Computed surface energy, mean nearest-neighbour distance and work function for films with (100) faces

Below are the surface energy, mean nearest-neighbour distance and work function for 12 films with (100) faces. I computed every value with LDA in the unnamed plane-wave code.

```
crystal	crystal structure	film	surface energy (J/m²)	mean nearest-neighbour distance (Å)	work function (eV)
Ti5WC6(100)	C2/m	12.8 Å	2.050	2.083	4.35
Al3GaIn2As6(100)	C2/m	13.6 Å	0.652	2.572	4.57
TaRe(100)	Cmmm	11.0 Å	3.866	2.630	4.27
V2CuO6(100)	P-1	13.3 Å	0.723	1.721	6.49
NiGe(100)	Pnma	10.5 Å	2.196	2.315	4.87
La3Sn7(100)	Cmmm	9.1 Å	0.932	3.102	3.82
Ni2SiGe(100)	P2_1	9.1 Å	0.811	2.305	4.85
TiGe2(100)	Fddd	6.2 Å	1.946	2.518	4.28
Nb2MoN3(100)	Cmcm	13.1 Å	2.889	2.114	4.15
Li2FeNiO4(100)	I-4m2	3.9 Å	0.859	1.859	4.77
Al6CuIrMo(100)	I4mm	4.0 Å	1.557	2.428	4.41
CuRhF8(100)	Imm2	6.2 Å	0.979	1.788	8.87
```

The mean nearest-neighbour distance of La3Sn7(100), 3.102 Å, is the largest mean nearest-neighbour distance here, while that of V2CuO6(100), 1.721 Å, is the smallest mean nearest-neighbour distance. As a rough rule, a larger mean nearest-neighbour distance comes with a smaller work function in these crystals. Al3GaIn2As6(100) and Nb2MoN3(100) do not fit the trend: mean nearest-neighbour distance 2.572 Å against 2.114 Å, yet work function 4.57 eV against 4.15 eV, so the work function of Al3GaIn2As6(100) is larger.